For 10 point defects in crystals that contain oxygen, the gap between filled and empty levels and defect formation energy were computed at the PBEsol level with GPAW 26.7.0. The table gives the results.

```
crystal	crystal structure	defect	gap between filled and empty levels (eV)	defect formation energy (eV)
ScZnInO4	R3m	Sc vacancy, cell of 27 atoms	0.00	12.37
SrSnO3	Imma	Sn vacancy, cell of 29 atoms	0.00	11.32
Ba2CuBrO2	R-3m	Ba vacancy, cell of 23 atoms	0.11	6.52
Mg2GeSnO6	R3	Ge-on-Mg antisite (site 1 of 2), cell of 40 atoms	1.38	4.73
MgZnO2	P3m1	O vacancy (next to 1 Mg and 3 Zn), −4.5% biaxial strain in the (0001) plane, cell of 35 atoms	2.30	3.89
In2Si2O7	C2/m	Cu interstitial, cell of 34 atoms	0.00	3.36
AlFeBi2O6	R3	Fe vacancy, cell of 39 atoms	0.24	3.33
Si3GeO8	C2/m	Ge-on-Si antisite (site 2 of 2), cell of 36 atoms	3.78	3.20
NaAs3H2O9	P-1	O vacancy (site 4 of 9), cell of 29 atoms	2.04	2.51
SiGeO4	Pmmm	Si-on-Ge antisite (site 2 of 2), cell of 36 atoms	3.00	-3.09
```

- Crystals with a larger gap between filled and empty levels mostly have a lower defect formation energy.
- The Ba vacancy in Ba2CuBrO2 and the Cu interstitial in In2Si2O7 go against this tendency. The Ba vacancy in Ba2CuBrO2 has the larger gap between filled and empty levels (0.11 eV against 0.00 eV), yet its defect formation energy, 6.52 eV, is higher than that of the Cu interstitial in In2Si2O7, 3.36 eV.
- Crystals that contain germanium (3 in the table) reach a mean gap between filled and empty levels of 2.72 eV, compared with 0.67 eV for the rest.

The defects are neutral, and their energies are for atoms exchanged with the pure elements.